For 13 films that contain magnesium, the ionisation energy, minimum direct gap, surface energy and electron affinity listed here were obtained from calculations with PBE, carried out in VASP 6.6.1.

| crystal | crystal structure | film | ionisation energy (eV) | minimum direct gap (eV) | surface energy (J/m²) | electron affinity (eV) |
|---|---|---|---|---|---|---|
| Na2MgPb(10-10) | P6_3/mmc | 4.5 Å | 2.652 | 0.16 | 0.407 | 2.496 |
| MgS(001) | rock salt | 10.4 Å | 5.596 | 3.21 | 0.396 | 2.699 |
| MgH2(100) | rutile | 6.8 Å | 5.958 | 3.48 | 0.551 | 2.746 |
| Mg2Ge(111) | antifluorite | 11.1 Å | 3.311 | 0.72 | 0.568 | 2.788 |
| MgGeN2(010) | Pna2_1 | 6.7 Å | 5.424 | 2.03 | 1.608 | 3.481 |
| MgHf2O5(010) | Cmcm | 10.3 Å | 7.084 | 3.54 | 1.635 | 3.549 |
| MgZnO2(11-20) | P-6m2 | 5.3 Å | 4.948 | 2.19 | 1.058 | 3.615 |
| Mg3SnPb2Se6(010) | C2/m | 18.5 Å | 4.076 | 0.41 | 0.402 | 3.667 |
| MgZn2SeS2(100) | I-4m2 | 8.0 Å | 5.987 | 2.30 | 0.409 | 3.687 |
| MgZnSeS(11-20) | P3m1 | 16.1 Å | 5.980 | 2.18 | 0.288 | 3.797 |
| Mg2ZnCdO4(010) | Cm | 8.4 Å | 5.648 | 1.62 | 0.969 | 4.031 |
| MgZn2O3(11-20) | P3m1 | 9.8 Å | 5.627 | 1.63 | 1.025 | 4.048 |
| MgSnAs2(11-20) | R3m | 8.7 Å | 5.081 | 0.56 | 0.460 | 4.519 |

The values of ionisation energy lie between 2.652 eV, found for Na2MgPb(10-10), and 7.084 eV, found for MgHf2O5(010). Crystals with a higher ionisation energy tend, on the whole, to have a larger minimum direct gap as well.

Compare Mg2ZnCdO4(010) and MgZnO2(11-20): the ionisation energy is higher for Mg2ZnCdO4(010) (5.648 eV against 4.948 eV), whereas the minimum direct gap of Mg2ZnCdO4(010) is smaller (1.62 eV against 2.19 eV). This does not follow the tendency. An additional case of this kind is given by MgZnSeS(11-20) and MgS(001), for which the higher ionisation energy belongs to MgZnSeS(11-20) (5.980 eV, compared with 5.596 eV for MgS(001)), whereas the minimum direct gap of MgZnSeS(11-20) is smaller (2.18 eV, compared with 3.21 eV).